The formation energy and mean nearest-neighbour distance of crystals that contain silver

This table gives the formation energy and mean nearest-neighbour distance of 17 crystals that contain silver. The figures were calculated, using PBEsol within VASP. Unlike the other columns, the mean atomic mass is fixed by the formula and was not computed.

| crystal | structure | formation energy (eV/atom) | mean atomic mass (u) | mean nearest-neighbour distance (Å) |
|---|---|---|---|---|
| K3Ag | Cu3Au type | 0.1828 | 56.29 | 3.979 |
| Y2AgAu | Heusler | -0.6122 | 120.66 | 3.084 |
| InAg9AuGe | Pm | -0.0078 | 112.94 | 2.859 |
| EuAg3Au2 | Cmmm | -0.2964 | 144.92 | 2.841 |
| Ag3Rh | Cmmm | 0.1751 | 106.63 | 2.758 |
| NiAg3 | P-6m2 | 0.1615 | 95.58 | 2.686 |
| CaAg2Ge2 | I4/mmm | -0.3464 | 80.22 | 2.659 |
| InCuAgPd3 | P3m1 | -0.2787 | 100.92 | 2.656 |
| Ni5AgSn2 | Amm2 | -0.1196 | 79.84 | 2.569 |
| Ag2AuCl3 | Cmcm | -0.2783 | 86.51 | 2.561 |
| AgAuCl2 | R3m | -0.1280 | 93.94 | 2.545 |
| Zr2AgC | P6_3/mmc | -0.4970 | 75.58 | 2.464 |
| Ga2Ag2Se3S | C2 | -0.4375 | 78.02 | 2.389 |
| ZnAg2GeSe2S2 | Fmm2 | -0.3080 | 71.98 | 2.360 |
| NaTaNbAgO6 | R3 | -2.3144 | 50.07 | 2.003 |
| CuAgO | Cmme | -0.2707 | 62.47 | 1.907 |
| LiAgO | Cmme | -0.9236 | 43.60 | 1.881 |

The largest mean nearest-neighbour distance in the table belongs to K3Ag, at 3.979 Å, and the smallest to LiAgO, at 1.881 Å. There is a tendency, rather than a strict rule, for a larger mean nearest-neighbour distance to accompany a higher mean atomic mass. The trend does not hold for K3Ag and AgAuCl2. Although the mean nearest-neighbour distance of K3Ag is larger (3.979 Å against 2.545 Å), its mean atomic mass of 56.29 u is lower than the 93.94 u of AgAuCl2.